Each row is one of 11 point defects in crystals that contain zirconium. The columns give the change in volume per atom and distance to the site's neighbours. These were calculated in LAMMPS with EAM.

\begin{tabular}{lrrrr}
\hline
crystal & crystal structure & defect & change in volume (\%) & mean distance to neighbours (Å) \\
\hline
ZrAl & WC type & W-doped, cell of 36 atoms & -1.1 & 3.0467 \\
ZrCu4Ag & F-43m & W-doped, cell of 24 atoms & -0.8 & 2.8658 \\
ZrMo2 & I4\_1/amd & Ti-doped, −0.8\% biaxial strain in the (001) plane, cell of 24 atoms & -0.3 & 3.1491 \\
Zr3Ag & P4/mmm & Pd-doped, −1\% biaxial strain in the (001) plane, cell of 32 atoms & -0.1 & 3.1146 \\
ZrFe2 & cubic Laves & Co-doped, cell of 24 atoms & 0.1 & 2.4452 \\
ZrCu5 & F-43m & Ti-doped, cell of 24 atoms & 0.2 & 2.8309 \\
ZrNi2 & cubic Laves & Co-doped, cell of 24 atoms & 0.2 & 2.4304 \\
ZrNi3 & P6\_3/mmc & Al-doped, cell of 24 atoms & 2.6 & 2.6826 \\
ZrNi5 & F-43m & 5\% Pd & 2.7 & 2.4291 \\
Zr2Ni & I4/mcm & 25\% Ag & 5.9 & 2.8275 \\
ZrCo2 & cubic Laves & 25\% Mo & 9.4 & 2.5242 \\
\hline
\end{tabular}

The distance to the site's neighbours is largest for Ti-doped ZrMo2 (3.1491 Å) and smallest for ZrNi5 with 5% Pd (2.4291 Å). The change in volume per atom and the distance to the site's neighbours tend to move in opposite directions. A larger change in volume per atom mostly goes with a smaller distance to the site's neighbours. The tendency does not hold for Zr2Ni with 25% Ag and Co-doped ZrNi2. The change in volume per atom of Zr2Ni with 25% Ag is larger (5.9 %, against 0.2 % for Co-doped ZrNi2). Its distance to the site's neighbours is larger (2.8275 Å, against 2.4304 Å). A further exception is Ti-doped ZrMo2 compared with W-doped ZrAl. The change in volume per atom of Ti-doped ZrMo2 is larger, -0.3 % compared with -1.1 %. Yet its distance to the site's neighbours, 3.1491 Å, is larger than the 3.0467 Å of W-doped ZrAl. Mean distance to the site's neighbours of the 4 crystals that contain nickel: 2.5924 Å. Mean distance to the site's neighbours of the others: 2.8538 Å.